## Effective hole mass and band gap of crystals that contain arsenic from calculation

Calculations with HISS+SOC in the unnamed code supplied the effective hole mass and band gap shown here for 6 crystals that contain arsenic. Only the formula is needed for the mean atomic mass, so it is not a result of the calculations.

```
crystal	structure	hole mass (mₑ)	mean atomic mass (u)	band gap (eV)
In5As4P	Imm2	0.111	90	0.878
Al4In2Sb4AsP	Cm	0.163	78	0.443
Ga5As4P	Imm2	0.168	68	2.021
Al5GaIn2Sb4As4	P1	0.207	76	0.776
Al5Ga2InSb4As4	P1	0.210	73	0.753
Al5As4P	Imm2	0.285	47	2.266
```

Mean atomic mass and effective hole mass tend to move in opposite directions here: where the mean atomic mass is higher, the effective hole mass is usually smaller. Consider Al5GaIn2Sb4As4 and Ga5As4P. Although the mean atomic mass of Al5GaIn2Sb4As4 is higher (76 u against 68 u), its effective hole mass is larger: 0.207 mₑ against 0.168 mₑ. Values of effective hole mass range from 0.111 mₑ for In5As4P up to 0.285 mₑ for Al5As4P.

These calculations leave open whether each crystal can be made. Some are known only on paper.